# Computed net spin moments per atom for crystals of three elements

Calculations with PBE, carried out in SIESTA, provide the net spin moments per atom of the 13 crystals of three elements listed below. The calculations were performed on structures that had been relaxed beforehand with PBEsol. The mean atomic mass listed in the table is obtained from the formula and not from the calculations.

| crystal | structure | mean atomic mass (u) | net moment per atom (μB) |
|---|---|---|---|
| Mn3OF5 | P-1 | 30.6 | 1.556 |
| NbVO4 | P2_1/c | 34.6 | 0.333 |
| YVO3 | Pnma | 37.6 | 0.400 |
| Mn2SO | P2_1/m | 39.5 | 0.000 |
| RbFeF3 | cubic perovskite | 39.7 | 0.000 |
| HfVO4 | Pc | 48.9 | 0.167 |
| TaRuO4 | P2_1/c | 57.7 | 0.097 |
| FeCo2Ge | Heusler | 61.6 | 1.349 |
| MnGa2Co | I4/mmm | 63.3 | 0.000 |
| Cr2AgTe4 | spinel | 103.2 | 0.778 |
| FePdSn4 | I422 | 106.2 | 0.235 |
| CoNi2Pt2 | R3m | 113.3 | 0.739 |
| Mn2NiHg3 | P4/mmm | 128.4 | 1.283 |

The values of net spin moment per atom do not follow those of mean atomic mass in any recognizable pattern here.